# Comparing films with (100) faces by surface energy and work function

For 8 films with (100) faces, we calculated the surface energy and work function with r2SCAN, using VASP, and gathered the results in the table.

| crystal | crystal structure | film | surface energy (J/m²) | work function (eV) |
|---|---|---|---|---|
| PtRu3(100) | Imm2 | 4.1 Å | 2.82 | 4.604 |
| Nb7Ru(100) | I4/mmm | 11.4 Å | 2.39 | 4.450 |
| YRh2Si2(100) | I4/mmm | 4.0 Å | 2.04 | 4.308 |
| LuCoCuP2(100) | I-4m2 | 7.5 Å | 1.57 | 3.948 |
| MoAs2(100) | C2/m | 7.9 Å | 1.23 | 4.614 |
| LaGa3Cu(100) | I4mm | 4.2 Å | 1.15 | 4.048 |
| Cu3Sn(100) | Pmmn | 6.4 Å | 1.01 | 4.651 |
| CaCu2O3(100) | Pmmn | 6.1 Å | 0.91 | 3.958 |

There is no clear trend linking work function and surface energy among these crystals. Averaged over the 4 crystals that contain copper, the surface energy is 1.16 J/m². Averaged over all the others, it is 2.12 J/m².